For this table we took 8 crystals of two elements and ran PBEsol calculations in ABINIT to get their volume per atom and density. Mean atomic mass was taken straight from the formula rather than from the calculations.

```
crystal	structure	mean atomic mass (u)	volume per atom (Å³)	density (g/cm³)
SiC	wurtzite	20.0	10.33	3.2
ScSi	Cmcm	36.5	17.65	3.4
MoS2	P-3m1	53.4	17.48	5.1
FeB2	P6/mmm	25.8	7.04	6.1
SnO2	rutile	50.2	12.14	6.9
HfTe2	CdI2 type	144.6	28.97	8.3
HfBe2	P6/mmm	65.5	12.85	8.5
InPd	CsCl type	110.6	17.15	10.7
```

As a tendency rather than a strict rule, the crystals with the higher mean atomic masses also had the larger volumes per atom. HfBe2 and ScSi were among the cases that broke the trend. With 65.5 u, HfBe2 had a mean atomic mass that was higher than the 36.5 u of ScSi, and still its volume per atom of 12.85 Å³ was smaller than the 17.65 Å³ of ScSi. The largest volume per atom in the table belonged to HfTe2 (28.97 Å³), and the smallest volume per atom belonged to FeB2 (7.04 Å³).